### Ionisation energy and electron affinity of films that contain lithium

This table holds calculated ionisation energy and electron affinity for 8 films that contain lithium. The method was LDA, and the program SIESTA 5.4.2. The crystal structures had been relaxed beforehand with a different method, PBE.

```
crystal	crystal structure	film	ionisation energy (eV)	electron affinity (eV)
Li2TaNbO6(010)	Amm2	6.6 Å	8.0	4.25
LiTaO3(11-20)	R3c	5.2 Å	6.5	2.79
LiNbS3(11-20)	R3c	12.6 Å	6.2	5.33
Li3PSe2S2(100)	P-42_1m	15.4 Å	5.9	4.01
Li3PS4(100)	I-42m	11.2 Å	5.7	3.60
Li2AlGaO4(010)	C2/m	4.3 Å	5.6	3.77
Li2IrReO6(11-20)	R-3	5.1 Å	5.3	4.94
Li2CrO3(010)	Cc	4.2 Å	3.3	3.29
```

A plot of the ionisation energy against the electron affinity for these crystals would show no clear trend. Of all entries, LiNbS3(11-20) has the largest electron affinity (5.33 eV) and LiTaO3(11-20) the smallest (2.79 eV).